### Maximum atomic spin moment and gap between filled and empty levels of point defects in crystals that contain oxygen

The table below lists the maximum atomic spin moment and gap between filled and empty levels of 13 point defects in crystals that contain oxygen, calculated with HSE06+D3(BJ) in the unnamed plane-wave code. The crystal structures were relaxed beforehand with a different method, r2SCAN.

| crystal | crystal structure | defect | max. spin moment of an atom (μB) | gap between filled and empty levels (eV) |
|---|---|---|---|---|
| AlHO2 | Pa-3 | P-doped, cell of 32 atoms | 0.185 | 2.200 |
| ScInSi2O7 | C2 | Sc interstitial, cell of 34 atoms | 0.273 | 1.669 |
| Ge2SnO6 | C2 | Bi-doped, cell of 36 atoms | 0.200 | 1.476 |
| Th2SiGeO8 | I-4m2 | B-doped, cell of 48 atoms | 0.185 | 1.165 |
| NaTi2BiO6 | R3 | Bi vacancy, cell of 39 atoms | 0.216 | 1.082 |
| LuScSi2O7 | C2 | Lu interstitial, cell of 34 atoms | 0.217 | 1.077 |
| ZrHf3O8 | P2/m | Cl-doped, cell of 24 atoms | 0.178 | 0.788 |
| Zn3TeO6 | R3 | Zn vacancy (site 1 of 3), cell of 39 atoms | 0.335 | 0.522 |
| MgGa2O4 | Imma | Zn-doped, cell of 56 atoms | 0.214 | 0.246 |
| MgZn3Cd2O6 | Cm | Cd vacancy (site 1 of 2), cell of 35 atoms | 0.605 | 0.154 |
| Sr2ZnMoO6 | I4/m | Ta-doped, cell of 40 atoms | 0.134 | 0.000 |
| La2O3 | Ia-3 | Ba-doped, cell of 40 atoms | 0.093 | 0.000 |
| Mg2ZnO3 | P-3m1 | Cu-doped, cell of 48 atoms | 0.625 | 0.000 |

The maximum atomic spin moment does not follow the gap between filled and empty levels in any obvious pattern here.